## Results table: Young's modulus, formation energy and minimum optical phonon frequency of crystals of space group C2/m

Calculated with PET-OMat-S in UPET, the Young's modulus, formation energy and minimum optical phonon frequency of 10 crystals of space group C2/m are collected in the table below.

| crystal | Young's modulus (GPa) | formation energy (eV/atom) | min. optical phonon at Γ (cm⁻¹) |
|---|---|---|---|
| HfTiN2 | 360.9 | -1.79 | 118.3 |
| Sr3Ru2S7 | 53.0 | -1.01 | -104.1 |
| Sr2CaMgCu4As4 | 90.3 | -0.67 | 63.7 |
| TaNb2P3 | 146.1 | -0.58 | 73.1 |
| WMoSi4 | 382.9 | -0.41 | 153.8 |
| Sn5Te4Se | 51.0 | -0.32 | -34.6 |
| TiAl6W | 216.2 | -0.29 | 147.9 |
| Tl2BiSbTe4 | 33.3 | -0.27 | 29.4 |
| Co6Pd | 215.0 | 0.04 | 117.9 |
| Al8Ge3C3 | 83.8 | 0.14 | -232.9 |

In this set, knowing the formation energy of a crystal says little about its Young's modulus. Per the usual convention, the table gives imaginary phonon frequencies as negative numbers. Should any appear for a structure, that structure is unstable in the form listed.